Let us work through a set of 18 crystals that contain gallium. Their estimated Vickers hardness and Poisson's ratio were calculated with SevenNet at the SevenNet-0 level and are listed below.

| crystal | structure | estimated Vickers hardness (GPa) | Poisson's ratio |
|---|---|---|---|
| GaInSb2 | F-43m | 1.9 | 0.3415 |
| GaIn2Sb3 | Cc | 2.0 | 0.3421 |
| AlGa2InSb4 | R3m | 2.2 | 0.3435 |
| AlGa2InSb4 | Pmm2 | 2.2 | 0.3420 |
| GaInAsN | I2_12_12_1 | 2.8 | 0.3663 |
| Ga3SbAs2 | P3m1 | 2.8 | 0.3239 |
| Ga3In3SbAs5 | Pm | 2.9 | 0.3155 |
| Ga3InSbAs3 | Amm2 | 3.0 | 0.3156 |
| GaIn2As2P | I-4m2 | 3.5 | 0.3060 |
| Al2Ga5SbAs6 | R3m | 3.6 | 0.3110 |
| AlGa3InAs5 | Imm2 | 3.7 | 0.3071 |
| Al2Ga3InP6 | P3m1 | 4.3 | 0.3239 |
| Al3GaIn6P10 | C2 | 4.4 | 0.3055 |
| GaAl3As4 | Pmm2 | 4.9 | 0.2878 |
| AlGaPN | Pmm2 | 5.4 | 0.3177 |
| Al3GaIn2P2N4 | P1 | 5.8 | 0.3286 |
| GaIn7N8 | Pmm2 | 7.8 | 0.3103 |
| GaN | zinc blende | 12.8 | 0.2992 |

As a rule, a higher estimated Vickers hardness tends to come with a lower Poisson's ratio in this table, though not in every case. An exception appears with Al3GaIn2P2N4 and GaIn2As2P. Although Al3GaIn2P2N4 has the higher estimated Vickers hardness (5.8 GPa against 3.5 GPa), its Poisson's ratio of 0.3286 is higher than the 0.3060 of GaIn2As2P. The same kind of exception turns up again for GaInAsN and GaInSb2. Here GaInAsN has the higher estimated Vickers hardness, 2.8 GPa against 1.9 GPa for GaInSb2, yet its Poisson's ratio of 0.3663 is higher than the 0.3415 found for GaInSb2.